Table of maximum atomic spin moment and density of states near the Fermi level for films that contain copper

This table covers 11 films that contain copper. For each one it gives the maximum atomic spin moment and density of states near the Fermi level. We calculated these with r2SCAN, using VASP. The relaxation of the structures was done beforehand, with PBEsol.

| crystal | crystal structure | film | max. spin moment of an atom (μB) | DOS within 0.2 eV of the Fermi level (states/eV per atom) |
|---|---|---|---|---|
| NiCu(001) | C2/m | 17.0 Å | 0.6 | 0.9 |
| CoCu2(311) | fluorite | 4.9 Å | 2.0 | 0.5 |
| Ni3Cu2Ag(11-20) | – | 7 Å, Ag at the surface | 0.6 | 0.8 |
| CoCuPt(11-20) | P3m1 | 6.6 Å | 2.1 | 0.6 |
| CsCoCuS2(100) | I-4m2 | 5.7 Å | 2.3 | 0.4 |
| CoCu3Ag(100) | – | 7 Å, Ag at the surface | 1.9 | 0.4 |
| CoNi2Cu2Ir(100) | – | 12 Å, Ir at the surface | 1.9 | 0.8 |
| CoCu(100) | C2/m | 16.2 Å | 1.9 | 0.6 |
| CrCuSe2(11-20) | R3m | 5.5 Å | 3.4 | 0.4 |
| AlCoCu(110) | half-Heusler | 9.7 Å | 1.6 | 0.8 |
| MnAl2Cu(110) | P4/mmm | 7.9 Å | 3.4 | 0.4 |

3 crystals in the table contain nickel. Their mean maximum atomic spin moment is 1.0 μB. The other crystals have a mean maximum atomic spin moment of 2.3 μB. There is a trend in the table. Crystals with a larger maximum atomic spin moment tend to have a lower density of states near the Fermi level. The trend does not hold for CoCuPt(11-20) and CoCu3Ag(100). CoCuPt(11-20) has a maximum atomic spin moment of 2.1 μB and CoCu3Ag(100) one of 1.9 μB. Still, the density of states near the Fermi level of CoCuPt(11-20) is higher: 0.6 states/eV per atom against 0.4 states/eV per atom.